# Substitution energy, change in volume per atom and distance to the site's neighbours of point defects in crystals that contain vanadium

Listed below are 12 point defects in crystals that contain vanadium with their substitution energy, change in volume per atom and distance to the site's neighbours, as obtained from r2SCAN calculations in the unnamed code.

```
crystal    crystal structure                                                                defect  substitution energy (eV)  change in volume (%)  mean distance to neighbours (Å)
BiVO4               I4_1/amd                                             P-doped, cell of 36 atoms                      5.80                   6.2                           2.2211
Ti2TaVSi4               Pmm2                                            Pb-doped, cell of 32 atoms                      3.05                   4.0                           2.9543
ZrV2                I4_1/amd   Na-doped, +2.4% biaxial strain in the (001) plane, cell of 24 atoms                      2.50                   2.6                           3.2349
Mg2VO4                spinel                                            Cr-doped, cell of 28 atoms                      1.62                  -0.3                           1.7983
V3Ge                   Pm-3n                                            Sn-doped, cell of 32 atoms                      1.20                   1.7                           2.7418
VRu                CsCl type                                            Mo-doped, cell of 32 atoms                      0.94                   1.1                           2.7503
V5S4                    I4/m                                            Se-doped, cell of 27 atoms                      0.82                   1.1                           2.4965
ZrVN2                  P-3m1  Ta-doped, −4.5% biaxial strain in the (0001) plane, cell of 36 atoms                      0.20                  -0.3                           2.2562
VIr                   P4/mmm                                            Nb-doped, cell of 32 atoms                      0.03                   1.2                           2.7573
NbVN2                   Pmm2                                            Ta-doped, cell of 32 atoms                     -0.21                   1.5                           2.1631
VGaC2                   P3m1                                            Ge-doped, cell of 32 atoms                     -0.35                  -1.0                           1.9865
V3GeN                   Cmcm                                             O-doped, cell of 30 atoms                     -0.84                   0.1                           2.0308
```

A tendency is seen for the substitution energy to be higher where the change in volume per atom is larger. An exception to this tendency is Ta-doped NbVN2: its change in volume per atom is larger than that of Cr-doped Mg2VO4 (1.5 % against -0.3 %), yet its substitution energy is lower (-0.21 eV against 1.62 eV). The highest substitution energy in the table is found for P-doped BiVO4 (5.80 eV), the lowest for O-doped V3GeN (-0.84 eV). The defect energies are calculated for neutral defects, with atoms exchanged with the pure elements.